Table of maximum atomic spin moment and formation energy for crystals of space group R-3c that contain oxygen

Below are the maximum atomic spin moment and formation energy for 11 crystals of space group R-3c that contain oxygen. All values come from PBE+U calculations that I ran in VASP.

| crystal | max. spin moment of an atom (μB) | formation energy (eV/atom) |
|---|---|---|
| CaV2B2O7 | 1.87 | -2.809 |
| Ba3FeNiO6 | 4.23 | -2.269 |
| Sr3CrCoO6 | 2.94 | -2.579 |
| Ba3InCoO6 | 0.00 | -2.438 |
| Sr3Mn2O6 | 4.54 | -2.685 |
| Ba3InFeO6 | 4.25 | -2.518 |
| CdFe2B2O7 | 4.21 | -2.132 |
| Sr3CrIrO6 | 3.00 | -2.496 |
| Sr3FeRhO6 | 4.21 | -2.442 |
| CrCd3RhO6 | 2.93 | -1.435 |
| Sr3CrRhO6 | 2.98 | -2.552 |

No crystal in the table exceeds CrCd3RhO6 in formation energy (-1.435 eV/atom), and none falls below CaV2B2O7 (-2.809 eV/atom). Knowing the maximum atomic spin moment of a crystal in this set tells me little about its formation energy. The formation energy goes up step by step in Sr3CrCoO6 -2.579 eV/atom, Sr3CrRhO6 -2.552 eV/atom, Sr3CrIrO6 -2.496 eV/atom, as one element is exchanged for the element below it in the same group. Crystals that contain rhodium (3 of them) average -2.143 eV/atom in formation energy, while the remaining ones average -2.491 eV/atom. These results say nothing about whether each crystal can be made. Some of the listed ones exist only on paper.